We calculated effective hole mass and band gap for 7 crystals of space group R3. The runs used revTPSS in VASP 6.6.1. Results are in the table. Geometry relaxation was done with a different method, PBE, before these calculations.

```
crystal	hole mass (mₑ)	band gap (eV)
Sc2AlGa3In2O12	4.54	2.826
NaLiTaNbO6	2.58	3.267
Li2ZrTeO6	2.58	3.044
Li2SnTeO6	2.51	1.915
Li2GeTeO6	2.01	1.929
LiTaNbHO6	1.93	3.721
KLiTaNbO6	1.76	2.642
```

The band gap ranges from 1.915 eV for Li2SnTeO6 to 3.721 eV for LiTaNbHO6. Knowing the effective hole mass of a crystal in this table does not help predict its band gap.

Not every crystal here is known to be possible to make. Some exist only on paper. Calculations of this kind do not settle that.